The entries of the following table give the band gaps of 9 crystals of space group P3m1, as computed with PBEsol in Quantum ESPRESSO 7.5. The crystal structures were not relaxed with the method used for the properties but, in a preceding step, with r2SCAN. The mean atomic mass given in the table is not a calculated result but follows directly from the chemical formula.

```
crystal     band gap (eV)  mean atomic mass (u)
SiC                 1.862                  20.0
TiSiC2              0.648                  25.0
HfSiC2              0.611                  57.6
ZrSiC2              0.574                  35.8
GaAlSb2             0.216                  85.1
Cd8TeSe3S4          0.000                  87.0
PdPtSbI             0.000                 137.5
ZrHf3Nb2N6          0.000                  74.7
Hg6TeSe3S2          0.000                 136.0
```

No steady rise or fall of the band gap is seen in TiSiC2 0.648 eV, ZrSiC2 0.574 eV, HfSiC2 0.611 eV, a series whose members differ only in one element taken from successive rows of the same group. The band gap and the mean atomic mass broadly move in opposite directions. Where the band gap is larger, the mean atomic mass is usually lower. A counterexample is provided by HfSiC2, whose band gap of 0.611 eV is larger than the 0.574 eV of ZrSiC2, while its mean atomic mass of 57.6 u is higher than that of ZrSiC2, which is 35.8 u. Taking the 4 crystals that contain carbon as one group, their mean band gap comes to 0.924 eV, against 0.043 eV for all other crystals in the table.